## Calculated density of states near the Fermi level, mean nearest-neighbour distance and density for crystals of space group P4/mmm

Using SIESTA and the LDA method, we computed the density of states near the Fermi level, mean nearest-neighbour distance and density for 12 crystals of space group P4/mmm, and the table gathers them in one place. The mean atomic mass was not computed in the calculations but derived from the formula.

```
crystal    mean atomic mass (u)  DOS within 0.2 eV of the Fermi level (states/eV per atom)  mean nearest-neighbour distance (Å)  density (g/cm³)
Pt3Ir                    194.37                                                        1.6                                2.708            22.22
TaPt                     188.01                                                        0.5                                2.767            20.13
MgZnAu6                  158.94                                                        0.3                                2.820            16.23
Al2CoIr                   76.28                                                        0.4                                2.476            10.51
NbFePb2O6                 65.91                                                        0.3                                2.078             9.11
MnSn2                     97.45                                                        0.8                                2.735             7.74
NbFeSn2O6                 48.22                                                        0.3                                2.055             6.79
ScCrGa2                   59.10                                                        0.8                                2.643             6.52
Al4CuPt                   61.09                                                        0.4                                2.510             6.16
VCoSi2                    41.51                                                        0.8                                2.468             6.13
Al5Mo3                    52.84                                                        0.7                                2.665             5.98
Sr2MgPdO4                 46.25                                                        0.4                                2.065             4.60
```

Crystals with a higher mean atomic mass tend to have a larger mean nearest-neighbour distance as well. The tendency does not hold everywhere. Compared with Al5Mo3, Al2CoIr has a higher mean atomic mass (76.28 u against 52.84 u) but a smaller mean nearest-neighbour distance (2.476 Å against 2.665 Å). Of all the crystals in the table, MgZnAu6 has the largest mean nearest-neighbour distance, at 2.820 Å, and NbFeSn2O6 has the smallest, at 2.055 Å.